## Films that contain silicon: mean nearest-neighbour distance and surface energy

The table lists the mean nearest-neighbour distance and surface energy of 19 films that contain silicon, calculated with MACE-MPA-0 in MACE.

| crystal | crystal structure | film | mean nearest-neighbour distance (Å) | surface energy (J/m²) |
|---|---|---|---|---|
| TiSiC2(11-20) | P3m1 | 8.0 Å | 1.9042 | 1.8 |
| TiSiGe(110) | F222 | 8.4 Å | 2.5496 | 1.9 |
| NiPdSi2(010) | P2_1/m | 8.4 Å | 2.3161 | 1.6 |
| W3Si5Ge(010) | Fmm2 | 6.8 Å | 2.5519 | 2.0 |
| NiPtSiGe(010) | Pmc2_1 | 17.7 Å | 2.3585 | 1.5 |
| SiO2(010) | Cc | 8.7 Å | 1.5828 | 1.7 |
| CoNiSi2(100) | Pmn2_1 | 7.9 Å | 2.2483 | 2.0 |
| HfSi(100) | Pnma | 6.9 Å | 2.5324 | 2.3 |
| HfSiO4(110) | I4_1/amd | 11.6 Å | 1.7246 | 1.2 |
| BaPt4Si4(001) | I4/m | 4.6 Å | 2.5328 | 0.9 |
| YbZrSi2(010) | Amm2 | 8.2 Å | 2.6271 | 1.5 |
| Sr2HfSiO6(110) | Fm-3m | 8.2 Å | 1.9682 | 2.2 |
| PdSi(010) | Pnma | 6.9 Å | 2.4185 | 1.4 |
| Sc2Pt3Si2(010) | Pbam | 4.3 Å | 2.5202 | 1.5 |
| WMoSi4(100) | Cmmm | 11.2 Å | 2.5486 | 2.1 |
| LaIrSi3(100) | I4mm | 4.3 Å | 2.5269 | 1.2 |
| HfTaSi(110) | Fmmm | 8.9 Å | 2.6426 | 2.0 |
| NiSi2(311) | fluorite | 4.9 Å | 2.3162 | 1.4 |
| WSiGe(010) | Pmmn | 8.1 Å | 2.5901 | 1.7 |

Among the listed crystals, mean nearest-neighbour distance is largest for HfTaSi(110) (2.6426 Å) and smallest for SiO2(010) (1.5828 Å). No clear relation between surface energy and mean nearest-neighbour distance is apparent in this set.